The table below holds the volume per atom and effective electron mass for 8 crystals that contain sulfur. All values are computed with rev-vdW-DF2 in VASP.

\begin{tabular}{lrr}
\hline
crystal & volume per atom (Å³) & electron mass (mₑ) \\
\hline
AgCSN (P2\_1/m) & 18.401 & 0.580 \\
SbSCl (Pnma) & 25.021 & 0.709 \\
HfSnSe2S2 (P3m1) & 24.083 & 0.473 \\
Ge2SeS (Amm2) & 21.605 & 0.238 \\
TiPt2S6 (P-31m) & 19.349 & 1.330 \\
GaInSeS (R3m) & 25.575 & 0.107 \\
SCl (Aea2) & 26.210 & 2.372 \\
WMo3S12 (P4) & 23.845 & 0.369 \\
\hline
\end{tabular}

Of all the crystals here, SCl has the largest volume per atom (26.210 Å³) and AgCSN the smallest volume per atom (18.401 Å³). The volume per atom and the effective electron mass appear unrelated in this set of crystals.